Using revPBE in VASP 6.6.1, we calculated the band gap, ionisation energy and electron affinity of 6 films with (11-20) faces, and the results are listed below. The geometries come from an earlier relaxation with PBE.

```
crystal           crystal structure             film  band gap (eV)  ionisation energy (eV)  electron affinity (eV)
HfAlN2F(11-20)                P-6m2           11.6 Å            0.6                   3.913                    3.27
GaSb(11-20)                wurtzite            4.4 Å            1.4                   5.005                    3.64
Si3GeSn2(11-20)                P3m1  6.3 Å, H-capped            1.4                   4.674                    3.23
Cd2TeSe(11-20)                 P3m1            9.1 Å            1.5                   5.513                    3.96
CdPbTeSe(11-20)                 R3m            8.7 Å            1.7                   5.023                    3.30
AlIn2As2P(11-20)               P3m1            4.2 Å            1.8                   5.304                    3.46
```

In most cases, the crystals with a larger electron affinity also show a higher ionisation energy. Counterexample: HfAlN2F(11-20), electron affinity 3.27 eV, ionisation energy 3.913 eV, against Si3GeSn2(11-20), electron affinity 3.23 eV, ionisation energy 4.674 eV. The electron affinity is larger for HfAlN2F(11-20), the ionisation energy lower. The table spans electron affinity values from 3.23 eV for Si3GeSn2(11-20) up to 3.96 eV for Cd2TeSe(11-20).